Calculated band gaps for crystals that contain magnesium

This table holds calculated band gaps for 10 crystals that contain magnesium. The method is LDA, and the program is FLEUR MaX-R8.1. All structures were first relaxed with PBEsol. The calculations here then started from them. Mean atomic mass comes straight from the formula, not from the calculations.

```
crystal      structure  band gap (eV)  mean atomic mass (u)
Mg2CdBi2         P-3m1          0.000                   116
MgPtO2            R-3m          0.000                    63
MgPd3       Cu3Au type          0.000                    86
MgTe3          P-42_1m          0.386                   102
MgZnCd2Se4        P3m1          0.805                    79
MgZnTeSe           R3m          1.403                    74
Mg3Te2Se         I-4m2          1.986                    68
Mg2Zn3CdS6        P31m          1.996                    46
Mg3Zn2O5          R-3m          2.867                    28
Mg2ZnO3         P2_1/m          3.066                    27
```

The 5 crystals that contain zinc have a mean band gap of 2.027 eV. The others average 0.474 eV. Crystals with a higher mean atomic mass mostly have a smaller band gap. MgZnCd2Se4 and MgPtO2 go against this. MgZnCd2Se4 has the higher mean atomic mass, 79 u to 63 u, while its band gap of 0.805 eV is larger than the 0.000 eV of MgPtO2.

The band gaps here are from LDA, which usually underestimates them compared with measurement.